### Results for crystals of space group Fm-3m: bulk modulus, volume per atom and entropy at 298 K

Listed are 14 crystals of space group Fm-3m with their bulk modulus, volume per atom and entropy at 298 K, as calculated in VASP with PBEsol.

```json
[
  {"crystal": "BaSr3", "bulk modulus (GPa)": 11.78, "volume per atom (Å³)": 53.000, "entropy at 298 K (J/(K·mol of atoms))": 56.81},
  {"crystal": "NaLi3", "bulk modulus (GPa)": 11.99, "volume per atom (Å³)": 24.200, "entropy at 298 K (J/(K·mol of atoms))": 33.23},
  {"crystal": "LaMg3", "bulk modulus (GPa)": 39.78, "volume per atom (Å³)": 25.590, "entropy at 298 K (J/(K·mol of atoms))": 34.97},
  {"crystal": "Rb2NaRhF6", "bulk modulus (GPa)": 45.92, "volume per atom (Å³)": 15.174, "entropy at 298 K (J/(K·mol of atoms))": 30.71},
  {"crystal": "Sr6BiSbN2", "bulk modulus (GPa)": 49.07, "volume per atom (Å³)": 27.486, "entropy at 298 K (J/(K·mol of atoms))": 39.70},
  {"crystal": "LiScAl6", "bulk modulus (GPa)": 79.71, "volume per atom (Å³)": 16.560, "entropy at 298 K (J/(K·mol of atoms))": 24.28},
  {"crystal": "Mg2RuH6", "bulk modulus (GPa)": 81.59, "volume per atom (Å³)": 7.874, "entropy at 298 K (J/(K·mol of atoms))": 11.90},
  {"crystal": "Sc6In2CN", "bulk modulus (GPa)": 110.27, "volume per atom (Å³)": 17.762, "entropy at 298 K (J/(K·mol of atoms))": 25.73},
  {"crystal": "Ba2ZnMoO6", "bulk modulus (GPa)": 142.04, "volume per atom (Å³)": 13.246, "entropy at 298 K (J/(K·mol of atoms))": 24.39},
  {"crystal": "Cu6AuPt", "bulk modulus (GPa)": 184.95, "volume per atom (Å³)": 12.556, "entropy at 298 K (J/(K·mol of atoms))": 34.56},
  {"crystal": "Nb3Mo", "bulk modulus (GPa)": 207.27, "volume per atom (Å³)": 16.800, "entropy at 298 K (J/(K·mol of atoms))": 31.84},
  {"crystal": "Ta3Mo", "bulk modulus (GPa)": 225.94, "volume per atom (Å³)": 16.975, "entropy at 298 K (J/(K·mol of atoms))": 36.62},
  {"crystal": "NbMo3", "bulk modulus (GPa)": 257.25, "volume per atom (Å³)": 15.796, "entropy at 298 K (J/(K·mol of atoms))": 28.07},
  {"crystal": "TaMo3", "bulk modulus (GPa)": 265.30, "volume per atom (Å³)": 15.821, "entropy at 298 K (J/(K·mol of atoms))": 29.37}
]
```

The entropy at 298 K ranged from 11.90 J/(K·mol of atoms) for Mg2RuH6 to 56.81 J/(K·mol of atoms) for BaSr3. Where the entropy at 298 K was higher, the volume per atom was mostly larger too. The comparison of Cu6AuPt with Sc6In2CN ran the other way. With 34.56 J/(K·mol of atoms) against 25.73 J/(K·mol of atoms), Cu6AuPt had the higher entropy at 298 K, yet its volume per atom of 12.556 Å³ was smaller than the 17.762 Å³ of Sc6In2CN.